# Calculated bulk modulus, shear modulus and elastic constant C44 for crystals that contain oxygen

We calculate the bulk modulus, shear modulus and elastic constant C44 of 11 crystals that contain oxygen with r2SCAN in the unnamed code and collect the values in the table below. The mean atomic mass is not a result of the calculations but follows from the formula.

| crystal | bulk modulus (GPa) | shear modulus (GPa) | mean atomic mass (u) | C44 (GPa) |
|---|---|---|---|---|
| Li8TiO6 (P6_3cm) | 79 | 52.8 | 13.3 | 63.5 |
| Li8SnO6 (P6_3cm) | 76 | 46.4 | 18.0 | 56.6 |
| Mg5ZnO6 (P4/mmm) | 171 | 123.1 | 23.6 | 143.6 |
| Sr2TiGeO6 (Fm-3m) | 194 | 126.8 | 39.2 | 140.4 |
| Sc2InCuO4 (P-6m2) | 138 | 58.5 | 41.5 | 30.2 |
| NbO2 (I4_1/a) | 238 | 91.4 | 41.6 | 92.0 |
| MgRh2O4 (spinel) | 188 | 57.5 | 42.0 | 69.0 |
| ZrHfTiGeO8 (I-4) | 226 | 56.5 | 43.2 | 42.6 |
| Ba2ZrTiO6 (P4/mmm) | 169 | 107.8 | 51.0 | 105.9 |
| KLaHfO4 (P4/nmm) | 97 | 44.7 | 60.1 | 37.1 |
| Ca4BiAsO (I4mm) | 51 | 37.5 | 65.7 | 34.4 |

The elastic constant C44 ranges from 30.2 GPa for Sc2InCuO4 to 143.6 GPa for Mg5ZnO6. The table shows a tendency for the elastic constant C44 to increase with the shear modulus. Sc2InCuO4 breaks the pattern relative to Li8SnO6. Its shear modulus is higher (58.5 GPa against 46.4 GPa), and still its elastic constant C44 is lower (30.2 GPa against 56.6 GPa).

Whether every one of these crystals can be made remains open, since calculations of this kind do not show it. Some exist only on paper.